The table below lists the formation energy and minimum optical phonon frequency of 16 crystals that contain sulfur, calculated with MACE-MPA-0 in MACE 0.3.16.

| crystal | structure | formation energy (eV/atom) | min. optical phonon at Γ (cm⁻¹) |
|---|---|---|---|
| CaOsS3 | cubic perovskite | -0.396 | -204.75 |
| GeBiSbS4 | I-4m2 | -0.172 | -189.90 |
| ZrSO | half-Heusler | -1.845 | -151.87 |
| TaSbS5 | Cmcm | -0.102 | -95.04 |
| Sr2PtSO6 | I4/m | -1.602 | -69.39 |
| BaPdS2O | Cmcm | -1.141 | -62.70 |
| BaCdSO | Cmcm | -1.617 | -49.62 |
| HgPb4S5 | I-4m2 | -0.298 | -36.41 |
| K5AgS3 | P-62m | -0.819 | 14.86 |
| Mg5PbSe4S2 | Cm | -1.130 | 17.14 |
| Mg2Pb3SeS4 | R3m | -0.828 | 29.68 |
| MgMnCd2S4 | Pm | -0.825 | 39.36 |
| ZnHgS2 | P3m1 | -0.439 | 46.24 |
| CaS2 | I4/mmm | -1.242 | 57.58 |
| CsScSO | Pmm2 | -2.021 | 59.02 |
| ZnCr4FeS8 | F-43m | -0.641 | 101.33 |

Among these crystals, the highest minimum optical phonon frequency belongs to ZnCr4FeS8, at 101.33 cm⁻¹, and the lowest to CaOsS3, at -204.75 cm⁻¹. Between minimum optical phonon frequency and formation energy, the table shows no evident trend. A negative value in the frequency columns marks an imaginary frequency. Such a value shows that the structure, in this form, is not stable.